SIESTA calculations with PBE gave the mean nearest-neighbour distances of the 13 crystals of four elements in the table. The mean atomic mass follows directly from each formula and is not an output of the calculations.

| crystal | mean atomic mass (u) | mean nearest-neighbour distance (Å) |
|---|---|---|
| Pb8TeSe6S (P2/m) | 143.2 | 3.115 |
| Na8InHg3Pb4 (P-6m2) | 108.1 | 3.144 |
| K2AlAuI6 (P4/mmm) | 106.4 | 3.056 |
| InAgTeS (I2_12_12_1) | 95.6 | 2.644 |
| NiPtSiGe (P2_1/m) | 88.6 | 2.399 |
| NiCu5AgPt (Pmm2) | 84.9 | 2.557 |
| BaCaPI (Pmm2) | 83.8 | 2.918 |
| ZrCuSiAs (P4/nmm) | 64.4 | 2.621 |
| TaNi3Si3Ge (Pm) | 64.2 | 2.388 |
| Zr2HfTiN4 (P2/m) | 58.1 | 2.234 |
| SrCaHf2O6 (P4/mmm) | 58.1 | 2.231 |
| LiInW2O8 (P2) | 51.5 | 1.903 |
| SiGe2SnO8 (P-1) | 35.0 | 1.873 |

The largest mean nearest-neighbour distance belongs to Na8InHg3Pb4, at 3.144 Å, and the smallest mean nearest-neighbour distance to SiGe2SnO8, at 1.873 Å. In this table, a higher mean atomic mass usually comes with a larger mean nearest-neighbour distance. An exception: NiPtSiGe has a higher mean atomic mass than BaCaPI (88.6 u against 83.8 u), yet its mean nearest-neighbour distance is smaller (2.399 Å against 2.918 Å).